## Table of maximum shift of a host atom and outward shift of the neighbours for point defects in crystals that contain germanium

Using UPET 0.3.1 with PET-OMat-S, we calculated the maximum shift of a host atom and outward shift of the neighbours of 9 point defects in crystals that contain germanium. The table summarises these values.

```
crystal   crystal structure                                                                          defect  max. shift of a host atom (Å)  mean outward shift of neighbours (Å)
MgGeSeS                 R3m                                                    Se vacancy, cell of 27 atoms                            0.5                                -0.104
SiGe4                  C2/m                                      Ge vacancy (site 2 of 4), cell of 29 atoms                            2.2                                -0.601
Ge3Sn                  P3m1                                                    Sn vacancy, cell of 35 atoms                            0.5                                -0.439
SiGe5                    Cm  Ge-on-Si antisite, +1.5% biaxial strain in the (11-20) plane, cell of 24 atoms                            0.0                                 0.041
Si3Ge                  P3m1                               Si-on-Ge antisite (site 3 of 3), cell of 48 atoms                            0.1                                -0.036
WMoSi3Ge               Amm2                                              W-on-Mo antisite, cell of 36 atoms                            0.0                                 0.003
Si2GeC                P-4m2                                                     C vacancy, cell of 31 atoms                            0.3                                -0.174
SiGe            zinc blende                                                    Ge vacancy, cell of 53 atoms                            0.3                                -0.326
Si7Ge4C                  Cm                                      Si vacancy (site 1 of 7), cell of 35 atoms                            0.9                                -0.414
```

Crystals with a larger outward shift of the neighbours mostly have a smaller maximum shift of a host atom, although this is a tendency rather than a strict rule. Compare the Se vacancy in MgGeSeS with the Ge vacancy in SiGe. Although the outward shift of the neighbours of the Se vacancy in MgGeSeS (-0.104 Å) is larger than that of the Ge vacancy in SiGe (-0.326 Å), the maximum shift of a host atom of the Se vacancy in MgGeSeS (0.5 Å) is larger than that of the Ge vacancy in SiGe (0.3 Å). The Ge-on-Si antisite in SiGe5 has the largest outward shift of the neighbours of the table, 0.041 Å. At the other end is the Ge vacancy in SiGe4, with -0.601 Å.